The table lists the mean nearest-neighbour distance, band gap and formation energy of 8 crystals of space group P2_1/m that contain sulfur, as calculated at the r2SCAN level with VASP.

\begin{tabular}{lrrr}
\hline
crystal & mean nearest-neighbour distance (Å) & band gap (eV) & formation energy (eV/atom) \\
\hline
SnSO3 & 1.679 & 3.294 & -1.30 \\
SrSO3 & 1.751 & 4.982 & -2.41 \\
NaHS & 1.766 & 4.021 & -0.83 \\
TaVS5 & 2.187 & 0.944 & -0.75 \\
TaNbS5 & 2.257 & 1.170 & -0.86 \\
NbMoS3 & 2.421 & 0.000 & -1.07 \\
HfTiS4 & 2.483 & 0.883 & -1.55 \\
Th2P2SeS & 2.858 & 0.000 & -1.70 \\
\hline
\end{tabular}

Where the mean nearest-neighbour distance is larger, the band gap is mostly smaller. Not every pair fits. For SrSO3 the mean nearest-neighbour distance is 1.751 Å and the band gap is 4.982 eV. For SnSO3 they are 1.679 Å and 3.294 eV. The band gap of SrSO3 is larger, although its mean nearest-neighbour distance is larger.